Crystals of space group P4/mmm: density, formation energy and density of states near the Fermi level

For 11 crystals of space group P4/mmm, the table gives density, formation energy and density of states near the Fermi level. The values come from RPBE calculations that I run in VASP 6.6.1. The column with the mean atomic mass needs no calculation beyond the formula.

| crystal | mean atomic mass (u) | density (g/cm³) | formation energy (eV/atom) | DOS within 0.2 eV of the Fermi level (states/eV per atom) |
|---|---|---|---|---|
| SrFeCO2 | 37.49 | 5.0 | -0.69 | 0.34 |
| Ti2NbAl5 | 40.44 | 4.1 | -0.38 | 0.49 |
| Ti2TaAl5 | 51.45 | 5.2 | -0.35 | 0.53 |
| Ti2Al5W | 51.81 | 5.4 | -0.27 | 0.56 |
| HfRuSn2O6 | 61.30 | 7.5 | -1.46 | 0.35 |
| GaInSe2 | 85.62 | 5.8 | -0.33 | 0.45 |
| Ti2CoPt | 87.44 | 9.7 | -0.56 | 1.36 |
| BaCa2PbSe | 100.73 | 4.2 | -0.85 | 0.24 |
| GaInTe2 | 109.94 | 6.1 | -0.24 | 0.49 |
| Al2PtIr | 110.32 | 12.6 | -0.93 | 0.24 |
| PtIrSi2 | 110.87 | 13.0 | -0.22 | 0.66 |

- HfRuSn2O6 has the lowest formation energy, -1.46 eV/atom, and PtIrSi2 the highest, -0.22 eV/atom.
- Crystals with a higher formation energy mostly have a higher density of states near the Fermi level as well, though not without exception.
- Compare GaInTe2 with Ti2CoPt. The formation energy is -0.24 eV/atom for GaInTe2 and -0.56 eV/atom for Ti2CoPt. The density of states near the Fermi level is 0.49 states/eV per atom and 1.36 states/eV per atom. So GaInTe2 has the higher formation energy and yet the lower density of states near the Fermi level.